Table: bulk modulus, Poisson's ratio and elastic constant C44 of crystals that contain phosphorus

Calculated bulk modulus, Poisson's ratio and elastic constant C44 for 9 crystals that contain phosphorus are tabulated here. Method: PET-OMat-S, program: UPET.

<table>
<tr><th>crystal</th><th>structure</th><th>bulk modulus (GPa)</th><th>Poisson's ratio</th><th>C44 (GPa)</th></tr>
<tr><td>Ni2AsP</td><td>P-6m2</td><td>150</td><td>0.35</td><td>55</td></tr>
<tr><td>Cs2ZrPCl</td><td>P-6m2</td><td>23</td><td>0.35</td><td>5</td></tr>
<tr><td>Ga2InBi2P</td><td>I-4m2</td><td>39</td><td>0.32</td><td>23</td></tr>
<tr><td>KNa2P</td><td>Heusler</td><td>22</td><td>0.27</td><td>12</td></tr>
<tr><td>BaSrPCl</td><td>P4/mmm</td><td>35</td><td>0.25</td><td>14</td></tr>
<tr><td>NiP2</td><td>Pa-3</td><td>142</td><td>0.24</td><td>69</td></tr>
<tr><td>NaLi2P</td><td>Heusler</td><td>39</td><td>0.23</td><td>30</td></tr>
<tr><td>Ti2PI</td><td>P-6m2</td><td>86</td><td>0.22</td><td>69</td></tr>
<tr><td>LuFe4P12</td><td>Im-3</td><td>152</td><td>0.19</td><td>114</td></tr>
</table>

As a rule, though not without exceptions, a crystal with a higher Poisson's ratio has a lower elastic constant C44. The comparison between Ni2AsP and BaSrPCl breaks the pattern. The Poisson's ratio is 0.35 for Ni2AsP and 0.25 for BaSrPCl, but the elastic constant C44 of Ni2AsP, 55 GPa, is higher than the 14 GPa found for BaSrPCl.